# Calculated lattice parameter a and effective electron mass of crystals of space group R3

The table lists the lattice parameter a and effective electron mass of 11 crystals of space group R3, calculated with r2SCAN+D3(BJ)-ATM in the unnamed code. No calculation is needed for the mean atomic mass: the formula gives it.

| crystal | a (Å) | electron mass (mₑ) | mean atomic mass (u) |
|---|---|---|---|
| LiTa2AgO6 | 5.36 | 1.04 | 57.3 |
| LaSc2BiO6 | 5.73 | 0.67 | 53.4 |
| HfZn2SnO6 | 5.30 | 0.32 | 52.4 |
| LaLuSc2O6 | 5.61 | 1.78 | 50.0 |
| HfZn2SiO6 | 5.05 | 0.38 | 43.3 |
| YAlGaInO6 | 5.27 | 0.36 | 39.6 |
| YGa3O6 | 5.18 | 0.31 | 39.4 |
| Y3AlO6 | 5.53 | 0.63 | 39.0 |
| Zn2SiSnO6 | 5.05 | 0.28 | 37.4 |
| KLiNb2O6 | 5.54 | 1.16 | 32.8 |
| YAl3O6 | 5.01 | 0.47 | 26.6 |

- LaLuSc2O6 has the largest effective electron mass in the table, 1.78 mₑ, and Zn2SiSnO6 the smallest, 0.28 mₑ.
- Crystals with a larger effective electron mass mostly have a larger lattice parameter a as well.
- Compare YAl3O6 and HfZn2SnO6: the effective electron mass is 0.47 mₑ against 0.32 mₑ, so larger for YAl3O6, but the lattice parameter a of YAl3O6, 5.01 Å, is smaller than the 5.30 Å of HfZn2SnO6.